**The ionisation energy, minimum direct gap and electron affinity of films with (010) faces**

The table lists the ionisation energy, minimum direct gap and electron affinity of 7 films with (010) faces, all calculated with PBE+D3 in VASP. The structures we use had previously been relaxed with a different method, PBEsol.

| crystal | crystal structure | film | ionisation energy (eV) | minimum direct gap (eV) | electron affinity (eV) |
|---|---|---|---|---|---|
| Al2B3P5(010) | Cm | 6.8 Å | 5.5 | 0.837 | 4.72 |
| Si2GeN4(010) | P2_1/m | 7.4 Å | 5.8 | 1.030 | 4.81 |
| AlGa2Sb3(010) | Imm2 | 13.0 Å | 4.6 | 1.056 | 4.04 |
| AlGaBP3(010) | Imm2 | 3.6 Å | 5.2 | 1.505 | 3.92 |
| Zn2CdHgS4(010) | Cm | 7.9 Å | 6.0 | 1.853 | 4.14 |
| MgGeN2(010) | Pna2_1 | 16.6 Å | 5.5 | 2.288 | 3.19 |
| SiO2(010) | Cc | 4.4 Å | 8.3 | 5.413 | 2.90 |

At the top of the range in minimum direct gap stands SiO2(010) with 5.413 eV. At the bottom stands Al2B3P5(010) with 0.837 eV. On the whole, the electron affinity falls as the minimum direct gap rises: where the minimum direct gap is larger, the electron affinity is mostly smaller. Si2GeN4(010) and Al2B3P5(010) run against this trend: Si2GeN4(010) has the larger minimum direct gap (1.030 eV against 0.837 eV), yet its electron affinity is larger, 4.81 eV against 4.72 eV. A mean minimum direct gap of 1.133 eV characterizes the 3 crystals that contain aluminium, while the remaining crystals average 2.646 eV.